Band gaps across crystals that contain magnesium

For 7 crystals that contain magnesium, the table gives band gaps. Everything in it was computed with RPBE in Elk. Before these calculations, the structures had been relaxed with PBE, which is another method. The mean atomic mass doesn't come out of the calculations at all. It is fixed by the formula.

| crystal | structure | mean atomic mass (u) | band gap (eV) |
|---|---|---|---|
| MgO | wurtzite | 20 | 3.568 |
| Mg2SeS | P-4m2 | 40 | 2.953 |
| MgSe | wurtzite | 52 | 2.757 |
| Mg2AgAu | Heusler | 88 | 0.000 |
| Y2MgTe4 | P-6m2 | 102 | 1.178 |
| MgTe | wurtzite | 76 | 2.544 |
| MgS | wurtzite | 28 | 3.602 |

- Of all the crystals listed, MgS has the largest band gap and Mg2AgAu the smallest band gap: 3.602 eV and 0.000 eV, respectively.
- As a rule, a larger band gap goes along with a lower mean atomic mass in this table, though it doesn't hold for every pair.
- Y2MgTe4 doesn't fit that tendency. Its band gap is larger than that of Mg2AgAu (1.178 eV against 0.000 eV), yet its mean atomic mass is higher (102 u against 88 u).
- The series MgO 3.568 eV, MgS 3.602 eV, MgSe 2.757 eV, MgTe 2.544 eV swaps one element for the next one down its group, and the band gap goes up at some steps and down at others.